### Electron affinity, band gap and ionisation energy across films with (110) faces

Here we have 6 films with (110) faces, and the table gives their electron affinity, band gap and ionisation energy as we calculate them with PBE+D3(BJ) in SIESTA 5.4.2. Before these calculations, we relax the crystal structures with a different method, PBE.

| crystal | crystal structure | film | electron affinity (eV) | band gap (eV) | ionisation energy (eV) |
|---|---|---|---|---|---|
| Ga2O3(110) | C2/m | 6.0 Å | 4.90 | 2.3 | 7.16 |
| CsRbSnBr6(110) | F-43m | 11.8 Å | 4.87 | 1.5 | 6.32 |
| LiPN2(110) | I-42d | 9.7 Å | 3.18 | 2.9 | 6.06 |
| InCuSe2(110) | I-42d | 8.3 Å | 4.22 | 0.7 | 4.94 |
| InAs(110) | zinc blende | 6.6 Å | 4.27 | 0.6 | 4.87 |
| Mg3ZnO4(110) | P4/mmm | 10.7 Å | 2.23 | 2.6 | 4.81 |

When the ionisation energy goes up, the electron affinity mostly goes up with it. Not every pair follows it. LiPN2(110) has an ionisation energy of 6.06 eV and InAs(110) one of 4.87 eV, but the electron affinity of LiPN2(110) is 3.18 eV, which is smaller than the 4.27 eV of InAs(110). InAs(110) and Mg3ZnO4(110) have almost the same ionisation energy, 4.87 eV and 4.81 eV, but their electron affinity differs clearly: 4.27 eV against 2.23 eV.